### Data brief: density and mean nearest-neighbour distance of crystals of three elements

Calculated values of density and mean nearest-neighbour distance are given for 10 crystals of three elements. The calculations used PBEsol in the unnamed plane-wave code. The mean atomic mass column follows directly from each formula and was not calculated.

| crystal | structure | density (g/cm³) | mean atomic mass (u) | mean nearest-neighbour distance (Å) |
|---|---|---|---|---|
| TiSnO4 | P6_3 | 2.57 | 38.4 | 1.820 |
| Ga3PN2 | P-1 | 5.22 | 44.7 | 1.837 |
| ZrNiO3 | R-3 | 5.92 | 39.6 | 2.036 |
| Cu3AgN | Pm-3m | 8.86 | 62.5 | 2.102 |
| BaPbO3 | cubic perovskite | 8.30 | 78.5 | 2.318 |
| Al3Ga2P5 | I-4m2 | 3.06 | 37.5 | 2.363 |
| TiVSi4 | C2/m | 4.39 | 35.2 | 2.459 |
| LiAgS | P4_2/mmc | 4.68 | 49.0 | 2.568 |
| Ni3Sn2Bi2 | C2/m | 10.42 | 118.8 | 2.626 |
| Zn2CdSb2 | P-3m1 | 6.93 | 97.3 | 2.781 |

On the whole, the mean atomic mass rises with the density. ZrNiO3 and LiAgS run against this: ZrNiO3 has the higher density (5.92 g/cm³ against 4.68 g/cm³), yet its mean atomic mass is lower, 39.6 u against 49.0 u. The larger volume per atom of LiAgS (17.4 Å³, against 11.1 Å³ for ZrNiO3) fully accounts for its lower density, even though its atoms are heavier. Density is simply mean atomic mass over volume per atom. Cu3AgN and Zn2CdSb2 also run against the tendency. The density of Cu3AgN is higher (8.86 g/cm³ versus 6.93 g/cm³), but its mean atomic mass is lower than that of Zn2CdSb2 (62.5 u versus 97.3 u). Zn2CdSb2 is less dense than Cu3AgN despite its heavier atoms, because they take up more room: 23.3 Å³ per atom against 11.7 Å³. Density is mean atomic mass over volume per atom, so the larger volume outweighs the extra mass. Values of density range from 2.57 g/cm³ for TiSnO4 to 10.42 g/cm³ for Ni3Sn2Bi2.